Calculated with PBE0 in VASP 6.6.1: minimum direct gaps of 14 crystals that contain mercury. Geometries were taken from PBEsol relaxations done before these calculations. The mean atomic mass is not a calculated result. It follows from the formula.

```
crystal     structure  mean atomic mass (u)  minimum direct gap (eV)
HgS            P6_3mc                 116.3                     1.16
NaAgHgTe2       P-4m2                 117.3                     1.09
CdHgTeSe          R3m                 129.9                     0.95
ZnHgTeS          P3m1                 106.4                     1.23
HgTe         wurtzite                 164.1                     0.61
HgCdSe2          P3m1                 117.7                     1.30
ZnHgS2           P3m1                  82.5                     2.19
ZnHgSeS           R3m                  94.3                     1.42
ZnHgSeS          P3m1                  94.3                     1.36
NaLiHgTe2       P-4m2                  97.1                     1.80
Na2HgGeO4        Pmm2                  47.9                     1.69
Cd2Hg2SeS3       P3m1                 100.1                     1.41
Hg6TeS5          P31m                 124.3                     0.82
CaHgF4           Cmmm                  52.8                     5.28
```

As a rule, where the mean atomic mass is higher, the minimum direct gap is smaller. Against the trend, HgCdSe2 has a higher mean atomic mass than HgS, 117.7 u against 116.3 u, and a minimum direct gap that is larger, 1.30 eV against 1.16 eV. 5.28 eV for CaHgF4 is the largest minimum direct gap listed. The smallest is 0.61 eV, for HgTe.